Calculations with r2SCAN in the unnamed plane-wave code provided the formation energy, lattice parameter c and elastic constant C13 of 6 crystals of space group R3, which are listed in the table below.

| crystal | formation energy (eV/atom) | c (Å) | C13 (GPa) |
|---|---|---|---|
| GaIn6Sb7 | -0.24 | 11.247 | 24 |
| GaIn6P7 | -0.39 | 10.117 | 38 |
| GaIn6As7 | -0.40 | 10.470 | 32 |
| CdBiO3 | -1.15 | 14.757 | 78 |
| CdSbO3 | -1.34 | 14.584 | 77 |
| Cd2BiSbO6 | -1.39 | 14.495 | 80 |

The elastic constant C13 and the formation energy tend to move in opposite directions: where the elastic constant C13 is higher, the formation energy is mostly lower. The trend does not hold for GaIn6P7 and GaIn6As7. Although the elastic constant C13 of GaIn6P7 is higher, at 38 GPa compared with 32 GPa, its formation energy is higher: -0.39 eV/atom against -0.40 eV/atom. Splitting the table by whether the crystals contain indium gives a mean elastic constant C13 of 31 GPa for those 3 and 78 GPa for the rest. Along GaIn6P7 38 GPa, GaIn6As7 32 GPa, GaIn6Sb7 24 GPa, where only one element changes down its group, the elastic constant C13 decreases throughout.